For 9 films with (100) faces that contain sulfur, the band gap and ionisation energy were calculated with PBE, using CP2K, and the results are collected in the following table. Before the present calculations, all structures were relaxed with PBEsol.

| crystal | crystal structure | film | band gap (eV) | ionisation energy (eV) |
|---|---|---|---|---|
| LiCuS2(100) | Pnnm | 8.8 Å | 0.724 | 5.93 |
| TiAg4S4(100) | I-42m | 5.9 Å | 1.344 | 5.88 |
| ScBS3(100) | I-4m2 | 3.4 Å | 1.066 | 5.58 |
| CuAgS(100) | Cmcm | 7.8 Å | 1.508 | 5.49 |
| CsTlP2S6(100) | Imm2 | 7.1 Å | 1.711 | 5.45 |
| Hg5TeSe2S2(100) | Imm2 | 8.7 Å | 0.475 | 5.10 |
| CoSbS(100) | Pmn2_1 | 3.6 Å | 0.227 | 4.80 |
| Pb5Se3S2(100) | I4/mmm | 4.3 Å | 1.534 | 4.72 |
| Pb6TeSe2S3(100) | C2/m | 12.8 Å | 0.909 | 4.42 |

The ionisation energy does not follow the band gap in any evident way here. The largest band gap is found for CsTlP2S6(100) and the smallest for CoSbS(100).